Values of defect formation energy and maximum gap near the Fermi level in point defects in crystals that contain indium

The table lists the defect formation energy and maximum gap near the Fermi level of 20 point defects in crystals that contain indium, calculated with PBE+D3(BJ) in VASP.

\begin{tabular}{lrrrr}
\hline
crystal & crystal structure & defect & defect formation energy (eV) & max. gap near the Fermi level (eV) \\
\hline
Ga3InS4 & P3m1 & S vacancy (site 3 of 4), cell of 31 atoms & 3.218 & 0.51 \\
Ga7InSe7S & P3m1 & Se vacancy (site 4 of 7), cell of 47 atoms & 2.879 & 0.37 \\
In4Se3S & P3m1 & In vacancy (site 1 of 4), cell of 31 atoms & 2.787 & 0.22 \\
In4TeSe2S & R3m & S vacancy, cell of 31 atoms & 2.687 & 0.37 \\
Ga2In2SeS3 & P3m1 & In vacancy (next to 1 Ga and 3 S), cell of 31 atoms & 2.550 & 0.81 \\
In2SeS & P-3m1 & S vacancy, −1.5\% biaxial strain in the (0001) plane, cell of 31 atoms & 2.485 & 0.58 \\
GaInS2 & R3m & Ga vacancy, cell of 27 atoms & 2.424 & 1.14 \\
InS & R3m & S vacancy (site 1 of 2), cell of 27 atoms & 2.345 & 0.91 \\
InSe & P-6m2 & Se vacancy (site 2 of 2), cell of 31 atoms & 2.342 & 0.33 \\
In8Se5S3 & Pm & Se vacancy (site 1 of 5), cell of 31 atoms & 2.249 & 0.46 \\
GaIn3Se2S2 & P3m1 & Se vacancy (site 2 of 2), +1.5\% biaxial strain in the (0001) plane, cell of 31 atoms & 2.152 & 0.40 \\
InAgI4 & P2/m & I vacancy (next to 1 Ag and 2 In), cell of 23 atoms & 2.139 & 1.24 \\
Ga3InSe4 & P3m1 & Se interstitial, cell of 33 atoms & 0.477 & 0.40 \\
Ga5InTe6 & Cm & In-on-Ga antisite (site 2 of 5), cell of 36 atoms & 0.233 & 0.68 \\
GaIn3Se4 & P3m1 & In-on-Ga antisite (site 2 of 2), cell of 48 atoms & -0.008 & 0.32 \\
Ga2In2TeSe3 & Cm & In-on-Ga antisite (next to 1 Ga and 3 Se), +1\% biaxial strain in the (100) plane, cell of 32 atoms & -0.009 & 0.20 \\
GaInSe2 & P6\_3mc & Ga-on-In antisite, cell of 32 atoms & -0.229 & 0.41 \\
Ga3InSe3S & P3m1 & Ga-on-In antisite, cell of 32 atoms & -0.328 & 0.73 \\
Ga3InSe2S2 & P3m1 & S-on-Se antisite (next to 3 In), cell of 32 atoms & -0.390 & 0.85 \\
GaIn3Te4 & P3m1 & O interstitial, cell of 33 atoms & -1.139 & 0.34 \\
\hline
\end{tabular}

The largest maximum gap near the Fermi level belongs to the I vacancy in InAgI4 and the smallest maximum gap near the Fermi level to the In-on-Ga antisite in Ga2In2TeSe3. There is no clear relation between maximum gap near the Fermi level and defect formation energy in this table. Defect energies are for neutral defects, with atoms exchanged against the pure elements.